Table of change in volume per atom and distance to the site's neighbours for point defects in crystals that contain oxygen

For 8 point defects in crystals that contain oxygen, we calculated the change in volume per atom and distance to the site's neighbours with PET-OMAD-S+D3(BJ), using UPET 0.3.1. The results are collected in the table below.

```
crystal    crystal structure                                           defect  change in volume (%)  mean distance to neighbours (Å)
LiInO2                P4/nmm  25% Mg, +1.5% biaxial strain in the (001) plane                  1.40                           1.9163
Mg5ZnO6                 C2/m                       In-doped, cell of 24 atoms                  4.73                           2.1989
ZrHfO4                  Cmmm                                         12.5% Ga                 −1.07                           2.0166
ZnIn2O4               spinel                                           25% Ge                 −2.63                           1.9962
BaSrZr2O6               Imm2                                          16.7% F                  2.26                           2.2281
SrTiO3      cubic perovskite                       Hf-doped, cell of 40 atoms                  2.22                           2.0067
Mg2ZnCdO4               P3m1                                           25% Cl                 18.00                           2.5726
Ba2HfPbO6             P4/mmm                       Ni-doped, cell of 40 atoms                 −3.74                           1.9403
```

Of all entries, Mg2ZnCdO4 with 25% Cl has the largest change in volume per atom (18.00 %), while Ni-doped Ba2HfPbO6 has the smallest (−3.74 %). In most cases, the crystal with the larger change in volume per atom also has the larger distance to the site's neighbours. Compare LiInO2 with 25% Mg and ZnIn2O4 with 25% Ge: LiInO2 with 25% Mg has a larger change in volume per atom, 1.40 % against −2.63 %, and still its distance to the site's neighbours of 1.9163 Å is smaller than the 1.9962 Å of ZnIn2O4 with 25% Ge. If we take only the 3 crystals that contain zinc, the mean change in volume per atom is 6.70 %, compared with 0.21 % for the remaining ones.